Point defects in crystals that contain silicon, calculated maximum atomic spin moment and gap between filled and empty levels

The table below gives the maximum atomic spin moment and gap between filled and empty levels of 9 point defects in crystals that contain silicon, which I calculated with r2SCAN in GPAW 26.7.0.

```
crystal    crystal structure                                     defect  max. spin moment of an atom (μB)  gap between filled and empty levels (eV)
Si5GeN8                   Cc                  C-doped, cell of 28 atoms                              0.25                                       1.3
Ge2SiN4                I-42d                  V-doped, cell of 28 atoms                              0.94                                       0.9
Hf3Si3N8                  C2  N vacancy (site 4 of 4), cell of 27 atoms                              0.30                                       0.5
Si2GeSnO8                 P1                 Al-doped, cell of 24 atoms                              0.25                                       0.3
Si3Ge3N8                  C2                 Sb-doped, cell of 28 atoms                              0.17                                       0.2
Al2SiO5                  P-1                 Cd-doped, cell of 32 atoms                              0.28                                       0.2
MgSiN2                 I-42d                 Sb-doped, cell of 40 atoms                              0.24                                       0.2
Mg2SiGeO6                 R3                 In-doped, cell of 40 atoms                              0.06                                       0.0
Si2N2O                Cmc2_1                 Al-doped, cell of 30 atoms                              0.09                                       0.0
```

V-doped Ge2SiN4 has the largest maximum atomic spin moment in the table, at 0.94 μB, and In-doped Mg2SiGeO6 the smallest, at 0.06 μB. On the whole, the maximum atomic spin moment rises with the gap between filled and empty levels, though not for every pair. C-doped Si5GeN8 goes against this. Its gap between filled and empty levels is larger than that of the N vacancy in Hf3Si3N8 (1.3 eV against 0.5 eV), yet its maximum atomic spin moment is smaller (0.25 μB against 0.30 μB).